Maximum zone-centre phonon frequency without LO shift, formation energy and volume per atom, computed for crystals of space group P3m1

Values of maximum zone-centre phonon frequency without LO shift, formation energy and volume per atom for 12 crystals of space group P3m1 are given below. They were computed with SevenNet 0.13.0 using SevenNet-0. The mean atomic mass listed for each crystal follows directly from its formula.

| crystal | max. phonon at Γ, no LO shift (cm⁻¹) | formation energy (eV/atom) | mean atomic mass (u) | volume per atom (Å³) |
|---|---|---|---|---|
| HgZnTe2 | 143 | -0.3254 | 130.3 | 33.00 |
| ZrHfSnSe6 | 165 | -0.8868 | 95.8 | 24.89 |
| NiCuRu | 260 | 0.1503 | 74.4 | 12.31 |
| AlGaIn2Sb4 | 272 | -0.1276 | 101.7 | 33.27 |
| ZrHfSnS6 | 279 | -1.0008 | 64.5 | 21.09 |
| TiTaNb2Co8 | 321 | -0.2380 | 73.8 | 12.66 |
| AlGaSbP | 354 | -0.3039 | 62.4 | 24.60 |
| Si7Ge3Sn2 | 419 | 0.0708 | 54.3 | 23.31 |
| MgCdSn2O4 | 454 | -1.3401 | 54.8 | 17.13 |
| ZrHfSnO6 | 563 | -2.7533 | 53.8 | 11.31 |
| NbMo2CN2 | 725 | -0.3924 | 54.1 | 10.71 |
| Si3CO8 | 1326 | -2.2440 | 18.7 | 15.41 |

Of all entries, Si3CO8 has the highest maximum zone-centre phonon frequency without LO shift, at 1326 cm⁻¹, and HgZnTe2 the lowest, at 143 cm⁻¹. Maximum zone-centre phonon frequency without LO shift and mean atomic mass tend to move in opposite directions across the table. One exception: maximum zone-centre phonon frequency without LO shift is 272 cm⁻¹ for AlGaIn2Sb4 and 165 cm⁻¹ for ZrHfSnSe6, while mean atomic mass is 101.7 u for AlGaIn2Sb4 and 95.8 u for ZrHfSnSe6, so the mean atomic mass of AlGaIn2Sb4 is higher despite its higher maximum zone-centre phonon frequency without LO shift. The series ZrHfSnO6 563 cm⁻¹, ZrHfSnS6 279 cm⁻¹, ZrHfSnSe6 165 cm⁻¹ differs in a single element, taken from successive rows of one group. Maximum zone-centre phonon frequency without LO shift decreases throughout.

Calculations like these do not establish that every listed crystal can be made. Some are known only on paper.